### Results: mean nearest-neighbour distance and layer spacing for sheets that contain molybdenum

For 17 sheets that contain molybdenum I calculated the mean nearest-neighbour distance and layer spacing with PET-MAD-S 1.6+D3(BJ), using UPET 0.3.1. The results are in the table.

| crystal | form | mean nearest-neighbour distance (Å) | layer spacing (Å) |
|---|---|---|---|
| WMoTe2Se2 | 3 layers | 2.6097 | 6.772 |
| MoAsBr | 2 layers | 2.5567 | 6.601 |
| WMoTeSe3 | 2 layers | 2.5496 | 6.740 |
| Mo5Te2Se8 | 2 layers | 2.5469 | 6.707 |
| MoSe2 | 3 layers | 2.5252 | 6.569 |
| Li2Mo6P3Cl3 | 2 layers | 2.5157 | 7.146 |
| WMo3Se7S | 2 layers | 2.4942 | 6.534 |
| MoPBr | 4 layers | 2.4801 | 6.359 |
| Mo2Se3S | 3 layers | 2.4640 | 6.505 |
| Mo4Se5S3 | 2 layers | 2.4527 | 6.494 |
| Mo2TeS3 | 2 layers | 2.4476 | 7.019 |
| MoSeS | 4 layers | 2.4474 | 6.338 |
| WMoSeS3 | 3 layers | 2.4225 | 6.224 |
| Mo2SeS3 | 3 layers | 2.4224 | 6.303 |
| W3MoS8 | 2 layers | 2.4055 | 6.140 |
| WMoO4 | 2 layers | 2.0114 | 5.254 |
| V2MoSiO10 | 2 layers | 1.6600 | 4.488 |

Sorting by layer spacing roughly sorts by mean nearest-neighbour distance too, since larger layer spacings tend to come with larger mean nearest-neighbour distances. I note Mo2TeS3 against MoSe2 as an exception: the layer spacing is 7.019 Å vs. 6.569 Å, so the layer spacing of Mo2TeS3 is larger, while its mean nearest-neighbour distance, 2.4476 Å, is smaller than the 2.5252 Å I get for MoSe2. Likewise, Li2Mo6P3Cl3 does not follow the trend when set against MoAsBr: with 7.146 Å its layer spacing is larger than the 6.601 Å of MoAsBr, and still its mean nearest-neighbour distance is smaller (2.5157 Å vs. 2.5567 Å). Of all entries, Li2Mo6P3Cl3 comes out with the largest layer spacing (7.146 Å). The smallest layer spacing is that of V2MoSiO10, at 4.488 Å. Averaged over the 4 crystals that contain tellurium, the layer spacing is 6.809 Å. For the rest it is 6.227 Å.